# Table of elastic constant C44, entropy at 298 K and density for crystals that contain lead

This section records the elastic constant C44, entropy at 298 K and density calculated for 7 crystals that contain lead. All values came from PBEsol calculations carried out in VASP.

<table>
<tr><th>crystal</th><th>structure</th><th>C44 (GPa)</th><th>entropy at 298 K (J/(K·mol of atoms))</th><th>density (g/cm³)</th></tr>
<tr><td>Sc3PbB</td><td>Pm-3m</td><td>62</td><td>29</td><td>5.90</td></tr>
<tr><td>Y3PbC</td><td>Pm-3m</td><td>57</td><td>35</td><td>7.05</td></tr>
<tr><td>SnPbSe2</td><td>R-3m</td><td>50</td><td>49</td><td>7.34</td></tr>
<tr><td>SnPb2Se3</td><td>P-3m1</td><td>49</td><td>49</td><td>7.73</td></tr>
<tr><td>Ge2SnPb</td><td>P-4m2</td><td>31</td><td>42</td><td>6.51</td></tr>
<tr><td>PbTe</td><td>rock salt</td><td>15</td><td>55</td><td>8.32</td></tr>
<tr><td>SiPb2</td><td>fluorite</td><td>4</td><td>52</td><td>8.62</td></tr>
</table>

A lower elastic constant C44 was usually found in the crystals whose entropy at 298 K was higher. Compared with Ge2SnPb, SnPbSe2 had a higher entropy at 298 K, 49 J/(K·mol of atoms) against 42 J/(K·mol of atoms), and yet a higher elastic constant C44, 50 GPa against 31 GPa, contrary to the tendency. No crystal in the table exceeded Sc3PbB in elastic constant C44 (62 GPa), and none fell below SiPb2 (4 GPa).